For 13 crystals of space group Pm-3, the volume per atom and density below were calculated with PBEsol in Quantum ESPRESSO 7.5.

```
crystal  volume per atom (Å³)  density (g/cm³)
Ta6SnSb                 18.09            15.22
Ta6AgAu                 17.32            16.67
Ta6AuPd                 17.10            16.86
Nb6GaPt                 16.82            10.15
Ta6CuAu                 16.80            16.63
Ta6SiGe                 16.53            14.90
TaW7                    16.16            18.85
NbW7                    16.16            17.73
AgPtW6                  15.60            18.71
CuPtW6                  15.09            18.73
V6FePd                  12.73             7.63
Cr6HgGe                 12.49             9.73
V6CoNi                  12.14             7.24
```

Ta6SnSb has the largest volume per atom in the table (18.09 Å³), and V6CoNi has the smallest (12.14 Å³). Knowing the density of a crystal in this table says little about its volume per atom. The workflow computes density as the mean atomic mass in u divided by the volume per atom in Å³, multiplied by 1.6605 to obtain g/cm³.